Scope: 16 crystals of space group P4/mmm. Quantities: formation energy and density of states near the Fermi level. All were calculated with r2SCAN in the unnamed plane-wave code.

```
crystal,formation energy (eV/atom),DOS within 0.2 eV of the Fermi level (states/eV per atom)
BaNaZr2O6,-3.0618,0.57
NbV3N4,-1.1080,0.77
Al3NiRh2,-0.9874,0.39
YInP2,-0.9063,0.33
Al2CuPt3,-0.8209,0.28
TiVC2,-0.8039,0.41
Sc2GaCo,-0.5516,0.46
CdSnSe2,-0.5191,0.16
LiZnPt6,-0.4035,0.67
Ta2Al5Pt,-0.3209,0.76
TaAl6Cu,-0.1161,0.50
NbWGe4,-0.0684,0.28
CuAu,-0.0570,0.29
AlCu2W,0.0411,0.23
CoCuSn4,0.0645,0.39
Ga2Ni2N,0.3602,0.49
```

In this table the formation energy and the density of states near the Fermi level show no clear relation. Ga2Ni2N has the highest formation energy in the table, at 0.3602 eV/atom. BaNaZr2O6 has the lowest, at -3.0618 eV/atom.